# Table of distance to the site's neighbours, density of states near the Fermi level and change in volume per atom for point defects in crystals that contain molybdenum

VASP was used with r2SCAN to calculate distance to the site's neighbours, density of states near the Fermi level and change in volume per atom. The calculations cover 12 point defects in crystals that contain molybdenum. The table below gives the results.

```
crystal  crystal structure                      defect  mean distance to neighbours (Å)  DOS within 0.4 eV of the Fermi level (states/eV per atom)  change in volume (%)
TiMoN2                 P-6  In-doped, cell of 36 atoms                           2.2307                                                       0.20                 1.837
WMo3C4            P6_3/mmc   S-doped, cell of 32 atoms                           2.3399                                                       0.31                 2.195
MoN               P6_3/mmc   F-doped, cell of 32 atoms                           2.3762                                                       0.44                 2.023
MoB2                P6/mmm  Al-doped, cell of 24 atoms                           2.0094                                                       0.46                 5.208
Mo3Ge                Pm-3n                    12.5% Al                           2.7628                                                       0.48                 0.036
NbMo2                P-3m1                    11.1% Ta                           2.7774                                                       0.53                 0.180
MoSiC2               P-4m2                     12.5% B                           2.0878                                                       0.53                 1.540
TiMo7                 Cmmm                    3.57% Nb                           2.7539                                                       0.55                 0.453
Mo                     bcc  Sn-doped, cell of 32 atoms                           2.8143                                                       0.56                 0.813
Nb2W2Mo                 Cm                      10% Zr                           2.8344                                                       0.57                 0.697
Mo3Sb7               Im-3m                     16.7% W                           2.8569                                                       0.57                 0.219
ReMo3               P4/mmm                    4.17% Ta                           2.7406                                                       0.75                 0.403
```

Of all crystals in the table, Al-doped MoB2 has the largest change in volume per atom, with 5.208 %. Mo3Ge with 12.5% Al has the smallest, with 0.036 %. The change in volume per atom and the distance to the site's neighbours mostly move in opposite directions. Where the change in volume per atom is larger, the distance to the site's neighbours is usually smaller. The tendency does not hold for every pair. For Sn-doped Mo, the change in volume per atom is larger than for ReMo3 with 4.17% Ta (0.813 % and 0.403 %), but the distance to the site's neighbours is larger (2.8143 Å and 2.7406 Å).